Values of longitudinal speed of sound and Debye temperature calculated for crystals that contain oxygen

Below are the longitudinal speed of sound and Debye temperature of 8 crystals that contain oxygen, obtained from PET-MAD-S 1.6 calculations in UPET 0.3.1. The mean atomic mass requires no calculation, since the formula alone fixes it.

```
crystal	mean atomic mass (u)	longitudinal speed of sound (km/s)	elastic Debye temperature (K)
TiNbRu2O8 (P2/m)	39.2	7.396	562.86
WSO6 (R-3)	39.0	6.917	697.76
BaNbO3 (cubic perovskite)	55.6	6.641	517.85
TaSbO5 (Pm)	54.7	6.547	445.77
NbInS2O2 (Cmmm)	50.6	6.182	419.71
IrMoO5 (Pmma)	52.6	6.171	414.67
ZrAg2WO6 (R-3)	58.7	5.775	434.30
TiCrBi2O8 (I-4)	53.8	5.068	350.92
```

Crystals with a higher longitudinal speed of sound tend to have a higher Debye temperature as well. One departure from this trend concerns TiNbRu2O8 and WSO6. Although the longitudinal speed of sound of TiNbRu2O8 is higher (7.396 km/s versus 6.917 km/s), its Debye temperature is lower (562.86 K versus 697.76 K).

Crystals that contain niobium, 3 in number, average 6.740 km/s in longitudinal speed of sound, while the remainder average 6.096 km/s. No crystal in the table exceeds TiNbRu2O8 in longitudinal speed of sound, at 7.396 km/s, and none falls below TiCrBi2O8, at 5.068 km/s.